I calculated the density and volume per atom of 15 crystals of space group I4mm with SCAN in VASP, and the table below lists the results. Mean atomic masses follow from the formulas and are given here only for comparison.

| crystal | mean atomic mass (u) | density (g/cm³) | volume per atom (Å³) |
|---|---|---|---|
| LaMgScO4 | 38.9 | 5.3 | 12.188 |
| BaSrTi2O6 | 41.7 | 5.5 | 12.475 |
| TiWO5 | 44.5 | 4.3 | 17.298 |
| VWO5 | 45.0 | 4.5 | 16.461 |
| YScInN3 | 48.5 | 6.2 | 12.956 |
| ZrWO5 | 50.7 | 4.3 | 19.433 |
| Ti2SnPbO6 | 51.8 | 6.5 | 13.168 |
| CoNiPtSi6 | 53.5 | 6.5 | 13.561 |
| WSnO5 | 54.6 | 4.9 | 18.430 |
| SrMg2AlIn | 55.6 | 3.5 | 26.500 |
| LaLuMgO4 | 57.5 | 7.7 | 12.443 |
| SrMg2InGe | 64.7 | 4.3 | 25.193 |
| BaFe2AsP | 71.0 | 6.4 | 18.393 |
| SrMg2InSn | 74.0 | 4.5 | 27.506 |
| SrPd2BiP | 108.1 | 8.3 | 21.672 |

Where the volume per atom is larger, the mean atomic mass tends to be higher too, with some exceptions. TiWO5 does not fit this: its volume per atom is larger than that of LaLuMgO4 (17.298 Å³ against 12.443 Å³), yet its mean atomic mass is lower (44.5 u against 57.5 u). SrMg2InSn has the largest volume per atom in the table, 27.506 Å³, and LaMgScO4 the smallest, 12.188 Å³.